### Minimum direct gap and formation energy of crystals that contain gallium

The table lists the minimum direct gap and formation energy of 8 crystals that contain gallium, calculated with r2SCAN in GPAW. Unlike the other columns, the mean atomic mass follows directly from the formula.

```
crystal            minimum direct gap (eV)  formation energy (eV/atom)  mean atomic mass (u)
Ga4InSb5 (Cm)                          0.3                     −0.2396                 100.3
Al2GaInS6 (P-6m2)                      0.7                     −0.7242                  43.1
ScAl2GaSb4 (Cm)                        1.1                     −0.3182                  82.0
Ga2HgTe4 (I-4)                         1.2                     −0.3894                 121.5
Ga3AlAs4 (Amm2)                        1.2                     −0.4965                  67.0
Al3Ga5C6 (Pm)                          1.4                      0.1967                  35.8
GaN (zinc blende)                      2.1                     −0.6054                  41.9
AlGaO3 (R32)                           4.9                     −2.6575                  28.9
```

Crystals with a higher mean atomic mass mostly have a smaller minimum direct gap. Compare Ga2HgTe4 and Al2GaInS6: the mean atomic mass is 121.5 u against 43.1 u, the minimum direct gap 1.2 eV against 0.7 eV, so Ga2HgTe4 combines a higher mean atomic mass with a minimum direct gap that is larger. The minimum direct gap ranges from 0.3 eV for Ga4InSb5 to 4.9 eV for AlGaO3.